Computed values for films with (10-11) faces: work function, mean nearest-neighbour distance and surface energy

We look at 15 films with (10-11) faces in this table. The columns hold the work function, mean nearest-neighbour distance and surface energy. Every value was calculated with VASP 6.6.1 using r2SCAN.

| crystal | crystal structure | film | work function (eV) | mean nearest-neighbour distance (Å) | surface energy (J/m²) |
|---|---|---|---|---|---|
| B6P(10-11) | R-3m | 9.5 Å | 5.91 | 1.75 | 3.508 |
| B(10-11) | R-3m | 12.0 Å | 4.70 | 1.70 | 2.476 |
| Hf2SeN2(10-11) | P-3m1 | 8.4 Å | 3.25 | 2.19 | 2.216 |
| CdIr4(10-11) | R-3m | 4.7 Å | 4.98 | 2.58 | 2.192 |
| Y2C(10-11) | R-3m | 6.1 Å | 2.89 | 2.36 | 1.261 |
| Sc(10-11) | hcp | 5.0 Å | 3.35 | 3.06 | 1.235 |
| RhPb(10-11) | P6/mmm | 12.1 Å | 4.16 | 2.67 | 1.062 |
| MoB2(10-11) | P6/mmm | 8.2 Å | 4.92 | 1.89 | 1.027 |
| AlAg4(10-11) | R-3m | 5.0 Å | 4.31 | 2.70 | 0.968 |
| Ag(10-11) | R-3m | 9.8 Å | 4.37 | 2.86 | 0.943 |
| LaAu2(10-11) | P6/mmm | 8.1 Å | 3.25 | 2.87 | 0.793 |
| Al(10-11) | R-3m | 17.5 Å | 4.25 | 2.60 | 0.762 |
| BaSi2(10-11) | CdI2 type | 11.6 Å | 2.96 | 2.71 | 0.507 |
| BaSr4(10-11) | R-3m | 10.9 Å | 2.43 | 4.23 | 0.406 |
| Ba2N(10-11) | R-3m | 10.1 Å | 2.01 | 2.65 | 0.280 |

The mean nearest-neighbour distance and the surface energy tend to move in opposite directions in this table. A crystal with a larger mean nearest-neighbour distance will most often have a lower surface energy. A few may break the pattern. Not every pair follows the trend. For Sc(10-11) the mean nearest-neighbour distance is 3.06 Å and the surface energy is 1.235 J/m². For Al(10-11) they are 2.60 Å and 0.762 J/m². So Sc(10-11) has the larger mean nearest-neighbour distance, but its surface energy is higher. A similar mean nearest-neighbour distance does not mean a similar surface energy. CdIr4(10-11) and Al(10-11) show this. The mean nearest-neighbour distance is 2.58 Å against 2.60 Å, but the surface energy is 2.192 J/m² against 0.762 J/m².